We calculated the band gaps of 10 crystals that contain zirconium with sX-LDA, using VASP, and the results are collected in the table. The crystal structures were relaxed beforehand with r2SCAN. The mean atomic mass comes straight from the formula and is not an outcome of the calculations.

\begin{tabular}{lrrr}
\hline
crystal & structure & mean atomic mass (u) & band gap (eV) \\
\hline
ZrO2 & P4\_2/nmc & 41 & 5.59 \\
Zr3HfO8 & I-42m & 48 & 5.66 \\
ZrHfO4 & I4\_1/a & 56 & 5.74 \\
LiZrAlPd & F-43m & 58 & 0.49 \\
ZrHf3O8 & I-42m & 63 & 5.84 \\
CaZrPI & R3m & 72 & 0.00 \\
Zr4O & Pm-3m & 76 & 0.00 \\
SrZrPI & R3m & 84 & 0.00 \\
BaZrPI & R3m & 97 & 0.00 \\
ZrPbPI & R3m & 114 & 0.00 \\
\hline
\end{tabular}

On the whole, crystals with a higher mean atomic mass have a smaller band gap, though there are exceptions. One exception is ZrHf3O8 compared with ZrO2. Although the mean atomic mass of ZrHf3O8 is higher, at 63 u against 41 u, its band gap of 5.84 eV is larger than the 5.59 eV of ZrO2. Grouping by whether they contain hafnium, we find a mean band gap of 5.75 eV for the 3 that do and 0.87 eV for those that do not.